# Table of surface energy and mean nearest-neighbour distance for films with (111) faces

Each row holds one of 9 films with (111) faces. The columns give the surface energy and mean nearest-neighbour distance, calculated with PET-OMAD-S in UPET.

\begin{tabular}{lrrrr}
\hline
crystal & crystal structure & film & surface energy (J/m²) & mean nearest-neighbour distance (Å) \\
\hline
Sc3Sn(111) & Cu3Au type & 7.7 Å & 1.2 & 3.11 \\
Al3Ag(111) & Cu3Au type & 4.7 Å & 0.7 & 2.85 \\
NiAu3(111) & Cu3Au type & 9.1 Å & 1.2 & 2.72 \\
Cu3Pt(111) & Cu3Au type & 8.6 Å & 1.6 & 2.56 \\
YGa3(111) & Cu3Au type & 7.3 Å & 1.0 & 2.88 \\
Al(111) & fcc & 21.0 Å & 0.9 & 2.84 \\
K(111) & bcc & 12.2 Å & 0.1 & 4.39 \\
Pt(111) & fcc & 6.8 Å & 1.6 & 2.77 \\
Ti3Sn(111) & Cu3Au type & 9.6 Å & 1.5 & 2.79 \\
\hline
\end{tabular}

The surface energy and the mean nearest-neighbour distance tend to move in opposite directions. Where the surface energy is higher, the mean nearest-neighbour distance is mostly smaller. Sc3Sn(111) and Al(111) form an exception. The surface energy of Sc3Sn(111) is 1.2 J/m², against 0.9 J/m² for Al(111). The mean nearest-neighbour distance of Sc3Sn(111) is 3.11 Å, which is larger than the 2.84 Å of Al(111).